Given: the volume per atom, formation energy and density of 13 crystals that contain tin, as calculated with r2SCAN in VASP.

```json
[
  {"crystal": "K2SnBr6", "structure": "P4/mnc", "volume per atom (Å³)": 33.238, "formation energy (eV/atom)": -1.48, "density (g/cm³)": 3.8},
  {"crystal": "SnPbPBr", "structure": "P2/m", "volume per atom (Å³)": 28.506, "formation energy (eV/atom)": -0.40, "density (g/cm³)": 6.4},
  {"crystal": "Na6ZnSn2", "structure": "C2/m", "volume per atom (Å³)": 27.804, "formation energy (eV/atom)": -0.23, "density (g/cm³)": 2.9},
  {"crystal": "Ge4SnPb", "structure": "P2_1", "volume per atom (Å³)": 27.519, "formation energy (eV/atom)": 0.12, "density (g/cm³)": 6.2},
  {"crystal": "Ge12SnPb3", "structure": "Pm", "volume per atom (Å³)": 26.754, "formation energy (eV/atom)": 0.12, "density (g/cm³)": 6.3},
  {"crystal": "CdSnTeS", "structure": "R3m", "volume per atom (Å³)": 26.496, "formation energy (eV/atom)": -0.40, "density (g/cm³)": 6.1},
  {"crystal": "GdSn3", "structure": "Cu3Au type", "volume per atom (Å³)": 25.951, "formation energy (eV/atom)": -0.42, "density (g/cm³)": 8.2},
  {"crystal": "Si2Ge7Sn3", "structure": "Cm", "volume per atom (Å³)": 25.089, "formation energy (eV/atom)": 0.10, "density (g/cm³)": 5.1},
  {"crystal": "In4Au4SnSb3", "structure": "Amm2", "volume per atom (Å³)": 25.034, "formation energy (eV/atom)": -0.12, "density (g/cm³)": 9.6},
  {"crystal": "Si5Sn", "structure": "Imm2", "volume per atom (Å³)": 22.185, "formation energy (eV/atom)": 0.08, "density (g/cm³)": 3.2},
  {"crystal": "Sc2FeGe2Sn4", "structure": "I4/mmm", "volume per atom (Å³)": 21.264, "formation energy (eV/atom)": -0.08, "density (g/cm³)": 6.6},
  {"crystal": "BaSrZrSnO6", "structure": "I-4", "volume per atom (Å³)": 14.093, "formation energy (eV/atom)": -3.09, "density (g/cm³)": 6.3},
  {"crystal": "Ca2SnPbO6", "structure": "P4/mmm", "volume per atom (Å³)": 13.883, "formation energy (eV/atom)": -2.01, "density (g/cm³)": 6.0}
]
```

- Of these, In4Au4SnSb3 has the highest density (9.6 g/cm³) and Na6ZnSn2 the lowest density (2.9 g/cm³).
- No clear link between volume per atom and density appears in these data.
- Divide the mean atomic mass (u) by the volume per atom (Å³) and multiply by 1.6605. The result is the density in g/cm³.